Survey of crystals of space group R-3m that contain lead: band gaps

For 10 crystals of space group R-3m that contain lead, the band gaps were calculated with r2SCAN+rVV10, using VASP. The table collects the results. The mean atomic mass is not a calculated result. It follows directly from the formula.

| crystal | band gap (eV) | mean atomic mass (u) |
|---|---|---|
| PbSb2Te4 | 0.478 | 137 |
| Ge2Pb3Se5 | 0.296 | 116 |
| PbI2 | 2.609 | 154 |
| Pb4Bi2Te2S5 | 0.646 | 128 |
| Pb4Sb2Te2S5 | 0.431 | 114 |
| GaPbTe | 0.000 | 135 |
| GePb3Se4 | 0.000 | 126 |
| Pb4As2Te2S5 | 0.390 | 107 |
| Pb4P2Te2S5 | 0.283 | 100 |
| SnPb | 0.000 | 163 |

The band gap does not follow the mean atomic mass in any clear way within this set. The series Pb4P2Te2S5 0.283 eV, Pb4As2Te2S5 0.390 eV, Pb4Sb2Te2S5 0.431 eV, Pb4Bi2Te2S5 0.646 eV replaces one element by the next one down its group. The band gap increases at every step.

A calculated result does not mean that the crystal can be made. Some of these crystals are so far only on paper.